**Crystals of space group I-42m that contain tellurium: lattice parameter a, band gap and density**

This table gives the lattice parameter a, band gap and density of 6 crystals of space group I-42m that contain tellurium as calculated with PBE in Quantum ESPRESSO 7.5.

```
crystal	a (Å)	band gap (eV)	density (g/cm³)
TiTl2CdTe4	8.79	1.0	6.68
Tl2CdSnTe4	8.69	0.4	6.93
Tl2CdGeTe4	8.63	0.4	6.85
Cu2HgSiTe4	6.23	0.0	6.21
CdCu2SiTe4	6.21	0.3	5.58
ZnCu2SiTe4	6.05	0.1	5.53
```

As a rule, where the lattice parameter a is larger, the density is higher too. The lattice parameter a of TiTl2CdTe4 is larger than that of Tl2CdSnTe4, 8.79 Å compared with 8.69 Å, and still its density is lower: 6.68 g/cm³ for TiTl2CdTe4, 6.93 g/cm³ for Tl2CdSnTe4. For the 3 crystals that contain silicon, the lattice parameter a averages 6.16 Å. The others average 8.70 Å. Of all crystals in the table, TiTl2CdTe4 has the largest lattice parameter a, at 8.79 Å, and ZnCu2SiTe4 the smallest, at 6.05 Å.